Calculated mean nearest-neighbour distance and surface energy of films with (110) faces

We calculated the mean nearest-neighbour distance and surface energy for 10 films with (110) faces with PET-MAD-S 1.6 in UPET, and the results are listed below.

| crystal | crystal structure | film | mean nearest-neighbour distance (Å) | surface energy (J/m²) |
|---|---|---|---|---|
| Al2Ru(110) | I4/mmm | 17.8 Å | 2.544 | 1.9 |
| InN(110) | rock salt | 11.5 Å | 2.269 | 1.8 |
| BSi2As(110) | I-42d | 5.4 Å | 2.025 | 1.5 |
| CuAu(110) | P4/mmm | 16.0 Å | 2.676 | 1.3 |
| ScAuSn(110) | half-Heusler | 4.5 Å | 2.732 | 1.3 |
| YHg(110) | CsCl type | 15.6 Å | 3.199 | 1.1 |
| CaCdAu2(110) | Heusler | 4.9 Å | 2.907 | 0.7 |
| CaV2O6(110) | C2/m | 6.9 Å | 1.746 | 0.5 |
| GaInSe2(110) | P4/mmm | 8.6 Å | 2.803 | 0.3 |
| HgS(110) | zinc blende | 6.2 Å | 2.504 | 0.3 |

Knowing the surface energy of a crystal here does not tell you much about its mean nearest-neighbour distance.